### Results for crystals of space group I-4: shear modulus and longitudinal speed of sound

This section reports calculated values of the shear modulus and longitudinal speed of sound for 13 crystals of space group I-4. All calculations were carried out in UPET 0.3.1 at the PET-OMat-S level.

```
crystal	shear modulus (GPa)	longitudinal speed of sound (km/s)
Si4Ge5Sn	46	5.47
ZrSi4GeN8	78	8.60
ZnAu2GeTe4	18	3.12
AlInAg2Te4	15	3.28
SiGeS4	16	4.10
Cd2SiSnP4	33	4.98
ScGaCu2Se4	17	4.08
BAsO4	43	5.66
BeCu2GeTe4	25	3.86
ZnAg2SiTe4	16	3.36
LiSnBO4	41	5.66
InTlCu2Se4	19	3.51
Sc2AlGaN4	62	7.78
```

As a rule, though not without exceptions, a higher longitudinal speed of sound is accompanied by a higher shear modulus. Against this tendency, SiGeS4 has a higher longitudinal speed of sound than InTlCu2Se4 (4.10 km/s and 3.51 km/s) but a lower shear modulus (16 GPa and 19 GPa). ZnAg2SiTe4 and ZnAu2GeTe4 also depart from the tendency. The longitudinal speed of sound of ZnAg2SiTe4 is higher (3.36 km/s compared with 3.12 km/s), but its shear modulus is lower, at 16 GPa against 18 GPa for ZnAu2GeTe4.